## Calculated volume per atom and shear modulus for crystals of space group Imm2

This memo covers 16 crystals of space group Imm2. For each one the table gives volume per atom and shear modulus, as calculated with PET-MAD-S 1.6 in UPET 0.3.1.

| crystal | volume per atom (Å³) | shear modulus (GPa) |
|---|---|---|
| Mg2Hg3Te4Se | 33.596 | 12.4 |
| GaInTeS2 | 28.768 | 15.7 |
| Mg3Se2S | 25.097 | 18.5 |
| Cu2SiTe3 | 26.117 | 24.1 |
| BeCd2SeS2 | 22.133 | 25.5 |
| In5AsP4 | 26.244 | 28.6 |
| Al6InSb5As2 | 28.308 | 28.8 |
| Ba4LiAuPt2As4 | 26.462 | 30.1 |
| Al5Sb2As3 | 25.417 | 34.6 |
| GaIn2As2N | 21.666 | 35.1 |
| Al3SbAsP | 24.133 | 36.8 |
| Si5Ge3Sn2 | 23.628 | 39.8 |
| Zr3Sn3N8 | 13.393 | 94.2 |
| TaNbAsP | 16.653 | 97.0 |
| ZrHfTi3N5 | 10.570 | 142.6 |
| Zr4NbC3N2 | 12.358 | 157.9 |

- Mg2Hg3Te4Se comes out on top for volume per atom with 33.596 Å³, while ZrHfTi3N5 sits at the bottom with 10.570 Å³.
- Sorting by volume per atom mostly sorts by shear modulus in reverse: crystals with a larger volume per atom generally show a lower shear modulus.
- Al6InSb5As2 and Mg3Se2S are a case where it does not hold. Al6InSb5As2 has 28.308 Å³ for volume per atom and Mg3Se2S has 25.097 Å³, yet the shear modulus of Al6InSb5As2 is higher, at 28.8 GPa against 18.5 GPa.
- The 3 crystals that contain zirconium have a mean volume per atom of 12.107 Å³, against 25.248 Å³ for the rest.